The table lists the density and elastic constant C33 of 16 crystals that contain copper. All values were calculated with PET-OMat-S in UPET 0.3.1.

| crystal | density (g/cm³) | C33 (GPa) |
|---|---|---|
| NaLi2ZrCuSe4 (P-42m) | 3.51 | 55.5 |
| KCuMoN2 (P-4m2) | 4.53 | 95.0 |
| Al6CuRh (P-6m2) | 4.36 | 189.5 |
| CoNi2Cu (P3m1) | 9.01 | 332.3 |
| CoCuAuSn (P3m1) | 10.41 | 152.4 |
| Cu2Br3 (R-3c) | 5.52 | 80.9 |
| CdCu2S2 (I4/mmm) | 5.90 | 92.4 |
| Na2CuCl3 (P-3m1) | 2.91 | 55.3 |
| Zn2CuAuGe2 (R3m) | 8.32 | 121.8 |
| K4CuP2 (R-3m) | 1.97 | 38.7 |
| Al2CoCu3 (R-3m) | 5.65 | 114.1 |
| NiCuRu4 (P-3m1) | 11.02 | 396.4 |
| CdCuO2 (P3m1) | 6.15 | 156.5 |
| Ni4CuPdSn2 (R-3m) | 9.71 | 265.3 |
| Sm2CuS4 (I4/mmm) | 5.59 | 142.2 |
| AlCo2Cu (P3m1) | 7.21 | 289.3 |

- At the top of the range in elastic constant C33 stands NiCuRu4, with 396.4 GPa. At the bottom stands K4CuP2, with 38.7 GPa.
- Crystals with a higher elastic constant C33 mostly have a higher density as well. There are exceptions.
- The tendency fails for Al6CuRh and CdCu2S2. Of the two, Al6CuRh has the higher elastic constant C33, with 189.5 GPa against 92.4 GPa. But the density of Al6CuRh is lower: 4.36 g/cm³ against 5.90 g/cm³.
- The mean elastic constant C33 is 331.3 GPa for the 3 crystals that contain nickel. It is 121.8 GPa for the remaining crystals.